# Poisson's ratio, formation energy and longitudinal speed of sound of crystals that contain silver

The table holds calculated Poisson's ratio, formation energy and longitudinal speed of sound of 17 crystals that contain silver. Method: MACE-MPA-0. Program: MACE 0.3.16.

| crystal | structure | Poisson's ratio | formation energy (eV/atom) | longitudinal speed of sound (km/s) |
|---|---|---|---|---|
| Ca2AlAgTe4 | I-42m | 0.401 | -0.858 | 3.25 |
| AlGa2Ag3O6 | C2/m | 0.318 | -1.612 | 5.80 |
| VBeAg2Se4 | I-4 | 0.358 | -0.410 | 3.64 |
| LiAg3Rh2O6 | C2/m | 0.323 | -0.829 | 4.56 |
| CaLa2CdAg4 | P4/mmm | 0.365 | -0.295 | 3.10 |
| NiCuAg4Sn2 | Pmm2 | 0.397 | 0.038 | 3.38 |
| MgAgP | Pnma | 0.392 | -0.281 | 4.46 |
| In3Ag3Sb2 | Pmm2 | 0.394 | 0.041 | 2.69 |
| AlAg3 | Cu3Au type | 0.358 | -0.048 | 3.71 |
| GaCd2AgSe4 | I-42m | 0.353 | -0.554 | 3.37 |
| Ag3AsO3 | R3c | 0.368 | -0.634 | 3.13 |
| Ag2AuSn | Pm | 0.401 | -0.056 | 2.86 |
| Al2CuAg | P3m1 | 0.360 | -0.019 | 4.60 |
| Co3Ag2Ru | P3m1 | 0.332 | 0.269 | 4.85 |
| LiTa2AgO6 | R32 | 0.282 | -2.492 | 5.74 |
| AgMo | Cmmm | 0.385 | 0.501 | 4.88 |
| CoAg3 | P-6m2 | 0.351 | 0.265 | 3.85 |

MgAgP and In3Ag3Sb2 almost match in Poisson's ratio (0.392, 0.394). In longitudinal speed of sound they differ clearly (4.46 km/s, 2.69 km/s). Where the Poisson's ratio is higher, the longitudinal speed of sound is mostly lower. AgMo does not follow this. Its Poisson's ratio is higher than that of GaCd2AgSe4, 0.385 against 0.353. Yet its longitudinal speed of sound is higher: 4.88 km/s against 3.37 km/s. Split the table by whether the crystals contain oxygen. The 4 that do have a mean Poisson's ratio of 0.323. The others have a mean of 0.373.